Computed minimum direct gap, density and mean nearest-neighbour distance for a set of crystals of four elements

We begin with a table of 10 crystals of four elements and their minimum direct gap, density and mean nearest-neighbour distance. The values come from calculations with r2SCAN, carried out in the unnamed code. The column with the mean atomic mass is not calculated. Its values follow from the formula of each crystal.

<table>
<tr><th>crystal</th><th>structure</th><th>minimum direct gap (eV)</th><th>density (g/cm³)</th><th>mean nearest-neighbour distance (Å)</th><th>mean atomic mass (u)</th></tr>
<tr><td>CaInAsSe</td><td>R3m</td><td>0.8</td><td>4.0</td><td>2.71</td><td>77</td></tr>
<tr><td>YSc2AlO6</td><td>P-6m2</td><td>4.0</td><td>4.1</td><td>2.02</td><td>30</td></tr>
<tr><td>Al2In3SbP4</td><td>Cm</td><td>1.2</td><td>4.2</td><td>2.47</td><td>64</td></tr>
<tr><td>InAgPBr</td><td>I2_12_12_1</td><td>0.9</td><td>4.8</td><td>2.52</td><td>83</td></tr>
<tr><td>GeSnSeS</td><td>R3m</td><td>0.4</td><td>5.1</td><td>2.67</td><td>76</td></tr>
<tr><td>Na2GaCoO4</td><td>C2/m</td><td>2.0</td><td>5.1</td><td>2.05</td><td>30</td></tr>
<tr><td>Al2Ga5InN8</td><td>P-42m</td><td>2.3</td><td>5.6</td><td>1.93</td><td>39</td></tr>
<tr><td>Sc2TaN3O</td><td>Immm</td><td>0.5</td><td>6.2</td><td>1.94</td><td>47</td></tr>
<tr><td>Ba2ScSbO6</td><td>Fm-3m</td><td>4.2</td><td>6.4</td><td>2.19</td><td>54</td></tr>
<tr><td>NaLaHf2O6</td><td>Fm-3m</td><td>3.3</td><td>7.5</td><td>2.21</td><td>61</td></tr>
</table>

Among the crystals in the table, CaInAsSe has the largest mean nearest-neighbour distance (2.71 Å), and Al2Ga5InN8 has the smallest mean nearest-neighbour distance (1.93 Å). Crystals with a higher mean atomic mass tend to have a larger mean nearest-neighbour distance as well. The tendency is not without exceptions. Compare Sc2TaN3O with Na2GaCoO4: the mean atomic mass of Sc2TaN3O, 47 u, is higher than the 30 u of Na2GaCoO4, and yet the mean nearest-neighbour distance of Sc2TaN3O, 1.94 Å, is smaller than that of Na2GaCoO4, 2.05 Å.